Band gap, effective hole mass and refractive index of crystals of 5 elements

This brief covers 6 crystals of 5 elements. For each, it gives band gap, effective hole mass and refractive index. The values come from PBEsol calculations run in VASP. Band gaps from PBEsol are typically too small compared with measurement. Not all of these crystals are known to be makeable. The calculations do not settle this. Some exist only on paper.

```
crystal,band gap (eV),hole mass (mₑ),long-wavelength refractive index
Cs2AgBiIBr5 (I4mm),1.0,0.325,2.4
Ba3Al3SiGe2H3 (R3),0.6,0.664,3.9
MgZnAlCuTe4 (I-4),1.3,0.313,2.9
SiGeSn2Se4S4 (C2),1.6,0.668,2.6
Ti2SiGeN4O2 (P1),2.5,1.782,2.2
SrMgMoPbO6 (I-4),2.1,1.327,2.5
```

The trend is positive. A larger band gap usually comes with a larger effective hole mass. The trend fails for MgZnAlCuTe4 and Ba3Al3SiGe2H3. By band gap, MgZnAlCuTe4 is ahead: 1.3 eV against 0.6 eV. By effective hole mass, the result is smaller for MgZnAlCuTe4: 0.313 mₑ against 0.664 mₑ. The effective hole mass spans from 0.313 mₑ for MgZnAlCuTe4 to 1.782 mₑ for Ti2SiGeN4O2.